Calculated maximum shift of a host atom and defect formation energy of point defects in crystals that contain sulfur

Below are calculated maximum shift of a host atom and defect formation energy for 13 point defects in crystals that contain sulfur. The values come from PET-OMat-S+D3(BJ) calculations run in UPET.

```
crystal,crystal structure,defect,max. shift of a host atom (Å),defect formation energy (eV)
ZrHf2Se3S3,P3m1,"Hf vacancy (next to 6 Se), cell of 35 atoms",0.1,7.021
Zr2TiSe4S2,P3m1,"Zr vacancy (next to 3 S and 3 Se), cell of 35 atoms",1.0,6.493
CrWSe2S2,P3m1,"S vacancy (next to 3 W), cell of 23 atoms",0.0,3.659
W3MoSe3S5,Cm,"S vacancy (site 5 of 5), cell of 23 atoms",0.0,3.620
Zn3Se2S,P3m1,"Se vacancy (site 2 of 2), cell of 23 atoms",0.8,3.522
ZrSnSeS3,P3m1,"Se vacancy, cell of 23 atoms",0.1,3.149
Hf2TiS6,C2/m,"S vacancy (next to 2 Hf and 1 Ti), cell of 26 atoms",0.3,3.046
MoSeS,P-3m1,"Se vacancy, cell of 23 atoms",0.0,2.965
W2MoSe2S4,Cm,"Se vacancy (next to 1 Mo and 2 W), cell of 26 atoms",0.1,2.965
Cu3TeS3Cl,R3m,"Te vacancy, cell of 31 atoms",0.7,1.873
SbSBr,Pnma,"S-on-Br antisite, cell of 24 atoms",0.3,1.541
Sb2Te2S,R3m,"Sb vacancy (3-fold site), cell of 34 atoms",0.3,1.092
GaIn3Se3S,P3m1,"Se-on-S antisite, cell of 32 atoms",0.0,0.224
```

- The highest defect formation energy belongs to the Hf vacancy in ZrHf2Se3S3 and the lowest defect formation energy to the Se-on-S antisite in GaIn3Se3S.
- Maximum shift of a host atom and defect formation energy show no consistent trend with respect to each other here.
- The 3 crystals that contain zirconium have a mean defect formation energy of 5.554 eV. For the others, the mean is 2.451 eV.

Defect energies are for neutral defects, with atoms exchanged against the pure elements.